### Band gaps for a set of crystals of three elements

The band gaps shown below were computed for 9 crystals of three elements using HSE06 in Quantum ESPRESSO. Structural relaxation had been carried out beforehand with r2SCAN, and these structures were used without change. Unlike the other columns, the mean atomic mass is fixed by the formula and needs no calculation.

| crystal | band gap (eV) | mean atomic mass (u) |
|---|---|---|
| Sc3AlN4 (P2/m) | 1.28 | 27.23 |
| V2MoO8 (Cmm2) | 2.19 | 29.62 |
| TiZnN2 (P3m1) | 2.11 | 35.32 |
| MgNb2S4 (Pnnm) | 0.95 | 48.34 |
| BaSr3S6 (Imm2) | 2.29 | 59.26 |
| Ba3SrS6 (Imm2) | 2.40 | 69.20 |
| MgHg2O3 (P3m1) | 0.00 | 78.91 |
| Cs3YBr6 (Fm-3m) | 5.14 | 96.71 |
| Cs2PtI6 (Fm-3m) | 1.26 | 135.81 |

For these crystals, the band gap and the mean atomic mass appear to vary independently of one another.